We calculated the refractive index at 193 nm, refractive index at 589 nm and extinction coefficient at 589 nm of 10 crystals that contain cadmium with HSE06. The calculations were run in VASP 6.6.1. The results are in the table.

| crystal | refractive index at 193 nm | refractive index at 589 nm | extinction coefficient at 589 nm |
|---|---|---|---|
| CdCu2SiTe4 (Aem2) | 1.873 | 3.5 | 0.48 |
| CdCu2SiTe4 (Ama2) | 1.890 | 3.3 | 0.56 |
| CsCdF3 (cubic perovskite) | 1.714 | 1.5 | 0.00 |
| CdCu2SiTe4 (I-4) | 1.919 | 3.4 | 0.45 |
| KCdF3 (cubic perovskite) | 1.559 | 1.4 | 0.00 |
| RbCdF3 (cubic perovskite) | 1.599 | 1.4 | 0.00 |
| Ba3CdO4 (Amm2) | 2.073 | 2.1 | 0.02 |
| NaCdF3 (cubic perovskite) | 1.608 | 1.4 | 0.00 |
| CdGeP2 (I-42d) | 2.020 | 3.5 | 0.12 |
| Mg5CdO6 (P-6m2) | 1.836 | 1.7 | 0.00 |

In most cases, a higher extinction coefficient at 589 nm goes with a higher refractive index at 589 nm. There may be exceptions. Compare CdCu2SiTe4 (Ama2) with CdGeP2. The extinction coefficient at 589 nm is higher for CdCu2SiTe4 (Ama2) (0.56) than for CdGeP2 (0.12). But the refractive index at 589 nm of CdCu2SiTe4 (Ama2) (3.3) is lower than that of CdGeP2 (3.5). Of the crystals in the table, 3 contain tellurium. On average, their extinction coefficient at 589 nm is 0.50. For the remaining ones it is 0.02.